**Calculated lattice parameter c and elastic constant C33 of crystals of space group P4/mcc**

Below are lattice parameter c and elastic constant C33 for 7 crystals of space group P4/mcc. These are calculated values, obtained with MACE-MPA-0 in MACE 0.3.16.

```
crystal  c (Å)  C33 (GPa)
TaTe4     6.67      67.84
NbTe4     6.63      73.26
TaI4      6.45      84.96
Nb4VSi    5.20     206.35
Nb4WSi    5.23     221.05
Mn4CoP    4.60     280.75
CoW4P     4.86     358.68
```

In most cases, the crystal with the higher elastic constant C33 has the smaller lattice parameter c. Nb4WSi and Nb4VSi go against this tendency. Nb4WSi has the higher elastic constant C33 of the two (221.05 GPa against 206.35 GPa). Yet its lattice parameter c is larger: 5.23 Å against 5.20 Å. The elastic constant C33 ranges from 67.84 GPa for TaTe4 to 358.68 GPa for CoW4P.